**Mean nearest-neighbour distance, band gap and density computed for crystals that contain oxygen**

What follows is a table of mean nearest-neighbour distance, band gap and density for 14 crystals that contain oxygen, computed with PBE in VASP 6.6.1.

| crystal | structure | mean nearest-neighbour distance (Å) | band gap (eV) | density (g/cm³) |
|---|---|---|---|---|
| WSi2GeO8 | P3 | 1.67 | 0.00 | 3.3 |
| NaCu4S2O2 | P3m1 | 2.10 | 0.00 | 4.8 |
| SrTiO3 | Amm2 | 2.06 | 2.01 | 4.9 |
| Zn6Al3GaO12 | Pm | 1.95 | 1.44 | 5.0 |
| LiSbO2 | R-3m | 2.34 | 0.53 | 5.2 |
| Al2GaInCu4O8 | P2/m | 1.91 | 1.11 | 5.6 |
| K2TaNbO6 | R-3m | 2.18 | 1.76 | 5.7 |
| MgHfIn6O12 | C2 | 2.06 | 1.08 | 5.8 |
| Zn2CuSnO4 | C2/m | 1.96 | 0.00 | 5.9 |
| Ba3HfTi2O9 | P-3m1 | 2.18 | 2.13 | 6.8 |
| ReW3O12 | Im-3m | 1.90 | 0.00 | 6.9 |
| HfZnIn2O6 | R-3 | 2.11 | 2.08 | 7.3 |
| AuAsO2 | P4mm | 2.09 | 0.00 | 8.8 |
| ReMoN2O2 | Pc | 2.02 | 0.00 | 9.3 |

Of the crystals in the table, ReMoN2O2 has the highest density (9.3 g/cm³) and WSi2GeO8 the lowest density (3.3 g/cm³). I could not find any clear connection between the density and the mean nearest-neighbour distance in these crystals.